We report here the change in volume per atom and density of states near the Fermi level of 10 point defects in crystals that contain molybdenum. Each value comes from an r2SCAN calculation run in GPAW 26.7.0.

```
crystal    crystal structure                      defect  change in volume (%)  DOS within 0.4 eV of the Fermi level (states/eV per atom)
MoSi2C3                 P3m1                      25% In                   7.9                                                        0.3
WMo3C4              P6_3/mmc  Cl-doped, cell of 32 atoms                   2.7                                                        0.3
Ru6WMo                 P-6m2                    16.7% Ag                   2.2                                                        0.7
NbW2Mo3C6               P3m1                     16.7% B                   2.0                                                        0.3
W5Mo                    Cmmm                      20% Ta                   1.8                                                        0.4
ReMo3                 P4/mmm                    16.7% Ta                   1.6                                                        0.7
WMo                CsCl type                      25% Nb                   1.3                                                        0.5
NbAl10Mo                 R-3                      10% Zn                  -0.1                                                        0.4
TaMoC2                  Imm2                       25% W                  -1.3                                                        0.4
Zr2HfMoB8               Pmmm                      25% Ta                  -1.5                                                        0.3
```

In this table, the density of states near the Fermi level and the change in volume per atom show no clear relation to each other. The change in volume per atom ranges from -1.5 % for Zr2HfMoB8 with 25% Ta to 7.9 % for MoSi2C3 with 25% In.